# Volume per atom, maximum zone-centre phonon frequency without LO shift and minimum optical phonon frequency for a set of crystals that contain copper

Here you find 19 crystals that contain copper. For each of them, the volume per atom, maximum zone-centre phonon frequency without LO shift and minimum optical phonon frequency were calculated with PET-OMat-S in UPET, and the table shows the results.

```
crystal             volume per atom (Å³)  max. phonon at Γ, no LO shift (cm⁻¹)  min. optical phonon at Γ (cm⁻¹)
ZnCu2GeTe4 (I-42m)                28.008                                   213                               51
CuAgCl2 (P3m1)                    22.962                                   245                               22
Al3NiCu2 (P4/mmm)                 12.764                                   347                              118
ZrTiCu2 (Pmma)                    16.071                                   239                               46
In3Cu2Sn (Amm2)                   21.476                                   166                               25
CuAuSn2 (Pnnm)                    21.760                                   204                               51
Co2NiCu (I4/mmm)                  11.081                                   265                              180
CoNiCu (P3m1)                     11.133                                   267                              108
BaNiCu2 (R3m)                     21.038                                   231                               47
Cu2AuSn (Amm2)                    16.462                                   191                               25
BaCuSnTe4 (I-4)                   33.844                                   177                              −42
Cu2SeS (P3m1)                     18.575                                   336                              −38
NiCuAgSn (Pmn2_1)                 15.314                                   196                               32
Co3NiCu (Imm2)                    11.024                                   260                              114
Ti2CuPt (P4/mmm)                  15.186                                   278                               97
CuRu7 (P4/mmm)                    13.955                                   236                             −211
Zn3Cu3P4 (P-43m)                  16.888                                   327                               57
Al3NiCuPt (Amm2)                  13.381                                   334                               76
Ca2CuS3 (P-6)                     27.545                                   329                              −66
```

- The largest volume per atom in the table belongs to BaCuSnTe4 and the smallest volume per atom to Co3NiCu.
- Crystals with a larger volume per atom tend to have a lower minimum optical phonon frequency.
- ZnCu2GeTe4 and CuRu7 go against this tendency. The volume per atom is 28.008 Å³ for ZnCu2GeTe4 and 13.955 Å³ for CuRu7, so it is larger for ZnCu2GeTe4, but the minimum optical phonon frequency of ZnCu2GeTe4 is higher: 51 cm⁻¹ compared with −211 cm⁻¹.

The table writes imaginary phonon frequencies as negative numbers. Any such entry tells us that this form of the structure is not stable.